Calculated band gaps of crystals of three elements

The table below lists the band gaps of 7 crystals of three elements, calculated with PBEsol in GPAW. With PBE, the crystal structures had been relaxed prior to the calculations reported here. The column of mean atomic mass derives from the chemical formula rather than from the calculations. Band gaps calculated with PBEsol are usually smaller than measured ones.

<table>
<tr><th>crystal</th><th>structure</th><th>band gap (eV)</th><th>mean atomic mass (u)</th></tr>
<tr><td>LaYCl6</td><td>P-6</td><td>3.87</td><td>55.1</td></tr>
<tr><td>SnSiO4</td><td>C222_1</td><td>2.91</td><td>35.1</td></tr>
<tr><td>HfGeO4</td><td>P-42_1m</td><td>2.20</td><td>52.5</td></tr>
<tr><td>AlIn3P4</td><td>Amm2</td><td>0.84</td><td>61.9</td></tr>
<tr><td>Ge3SnSe4</td><td>Cmmm</td><td>0.00</td><td>81.6</td></tr>
<tr><td>Zr2GaFe3</td><td>P6_3/mmc</td><td>0.00</td><td>70.0</td></tr>
<tr><td>TaVSe4</td><td>Cmmm</td><td>0.00</td><td>91.3</td></tr>
</table>

In general, a higher mean atomic mass goes with a smaller band gap in this table, though not in every case. One case against the tendency: LaYCl6, with a higher mean atomic mass than SnSiO4 (55.1 u against 35.1 u), has a band gap of 3.87 eV, which is larger than the 2.91 eV of SnSiO4.